# Calculated electron affinity, band gap and ionisation energy of films that contain magnesium

For 6 films that contain magnesium, I computed the electron affinity, band gap and ionisation energy with VASP at the r2SCAN+D4 level, and the results are collected in the following table. The structures used here had previously been relaxed with PBE.

| crystal | crystal structure | film | electron affinity (eV) | band gap (eV) | ionisation energy (eV) |
|---|---|---|---|---|---|
| MgCd2Te3(11-20) | P3m1 | 7.0 Å | 3.527 | 2.153 | 5.680 |
| MgTe(10-10) | wurtzite | 16.0 Å | 3.130 | 2.977 | 6.106 |
| CaMgH4(100) | P2_1/m | 11.5 Å | 3.047 | 3.063 | 6.110 |
| Mg3ZnO4(11-20) | P3m1 | 4.9 Å | 2.817 | 2.784 | 5.601 |
| MgF2(001) | Pa-3 | 10.0 Å | 2.413 | 6.278 | 8.691 |
| MgO(100) | P4_2/mnm | 13.9 Å | 2.226 | 3.531 | 5.757 |

Of the crystals in the table, MgCd2Te3(11-20) has the largest electron affinity (3.527 eV) and MgO(100) the smallest (2.226 eV). Where one crystal has a larger electron affinity than another, its band gap is in most cases smaller. Compared with Mg3ZnO4(11-20), MgTe(10-10) has a larger electron affinity, 3.130 eV against 2.817 eV. Its band gap, however, is larger: 2.977 eV for MgTe(10-10) and 2.784 eV for Mg3ZnO4(11-20).